Given below are density of states near the Fermi level and maximum shift of a host atom of 15 point defects in crystals that contain copper, as calculated with PBE using VASP.

```
crystal   crystal structure                                                                                      defect  DOS within 0.4 eV of the Fermi level (states/eV per atom)  max. shift of a host atom (Å)
MnAl4Cu                I422                                                         Al-on-Cu antisite, cell of 24 atoms                                                       0.42                           0.15
CuW                  P4/mmm                                                                Cu vacancy, cell of 31 atoms                                                       0.71                           0.11
Li2CuS2               P-4m2  Cu-on-Li antisite (site 1 of 2), −1.5% biaxial strain in the (001) plane, cell of 30 atoms                                                       0.51                           0.11
CuPt                   R-3m                                                                Cu vacancy, cell of 31 atoms                                                       0.57                           0.02
Cu2SeS                 P3m1                                                   S vacancy (site 1 of 3), cell of 35 atoms                                                       0.41                           0.71
Cu                      fcc                                                            H interstitial, cell of 28 atoms                                                       0.29                           0.04
MgCu2           cubic Laves                                                            O interstitial, cell of 25 atoms                                                       0.33                           0.21
Al3CuPt                P3m1                                                         Al-on-Cu antisite, cell of 30 atoms                                                       0.25                           0.14
CuPt7                 Fm-3m                                                            N interstitial, cell of 33 atoms                                                       1.07                           0.24
InCu3O2                R-3m                                                                In vacancy, cell of 23 atoms                                                       0.18                           0.04
CuPt3            Cu3Au type                                                                Cu vacancy, cell of 31 atoms                                                       0.90                           0.03
Al3Cu2                P-3m1                                                            H interstitial, cell of 31 atoms                                                       0.28                           0.08
NaCuAs             P6_3/mmc                                                                Na vacancy, cell of 23 atoms                                                       0.63                           0.03
Cu3Au            Cu3Au type                                                                Cu vacancy, cell of 31 atoms                                                       0.30                           0.06
InCu2Ag3              P-6m2                                         Cu-on-Ag antisite (next to 12 Ag), cell of 24 atoms                                                       0.29                           0.09
```

In this table, the maximum shift of a host atom does not follow the density of states near the Fermi level in any clear way. Averaged over the 4 crystals that contain platinum, the density of states near the Fermi level is 0.70 states/eV per atom. Over the remaining crystals it is 0.40 states/eV per atom.